**Computed change in volume per atom and distance to the site's neighbours of point defects in crystals that contain oxygen**

We run UPET 0.3.1 with PET-OMat-S+D3(BJ) on 13 point defects in crystals that contain oxygen and report their calculated change in volume per atom and distance to the site's neighbours in the table.

| crystal | crystal structure | defect | change in volume (%) | mean distance to neighbours (Å) |
|---|---|---|---|---|
| ScZnAlO4 | R3m | Ga-doped, cell of 28 atoms | 0.266 | 1.903 |
| Mg2B2O5 | P-1 | 12.5% Ga | −0.438 | 2.044 |
| V2O5 | Pmmn | 10% N | −2.392 | 1.687 |
| Mg2ZnCdO4 | Pmm2 | Bi-doped, cell of 32 atoms | 4.793 | 2.391 |
| LiTaO3 | R3c | 25% Ga | −0.526 | 1.986 |
| SrTiO3 | I4/mcm | 16.7% Br | 35.028 | 2.734 |
| In2Si2O7 | C2/m | 14.3% N | 1.313 | 1.677 |
| BiIO | P4/nmm | Ti-doped, cell of 24 atoms | −2.176 | 1.984 |
| ScTaO4 | P2/c | Si-doped, cell of 24 atoms | 4.282 | 2.279 |
| Sr3SiO | Pnma | 25% P | 9.180 | 2.842 |
| Si2GeO6 | C2 | In-doped, cell of 36 atoms | 2.531 | 2.019 |
| Ga2O3 | C2/m | Ca-doped, cell of 30 atoms | 3.611 | 2.148 |
| Al2O3 | R-3c | Fe-doped, cell of 40 atoms | 1.279 | 2.005 |

- Where the change in volume per atom is larger, the distance to the site's neighbours is usually larger too.
- One exception involves In2Si2O7 with 14.3% N and LiTaO3 with 25% Ga. The change in volume per atom of In2Si2O7 with 14.3% N is larger (1.313 % against −0.526 %), but its distance to the site's neighbours is smaller (1.677 Å against 1.986 Å).
- Another exception involves Fe-doped Al2O3 and Mg2B2O5 with 12.5% Ga. Although the change in volume per atom of Fe-doped Al2O3 is larger (1.279 % against −0.438 %), the distance to the site's neighbours of Fe-doped Al2O3 is smaller than that of Mg2B2O5 with 12.5% Ga (2.005 Å against 2.044 Å).
- The change in volume per atom ranges from −2.392 % for V2O5 with 10% N to 35.028 % for SrTiO3 with 16.7% Br.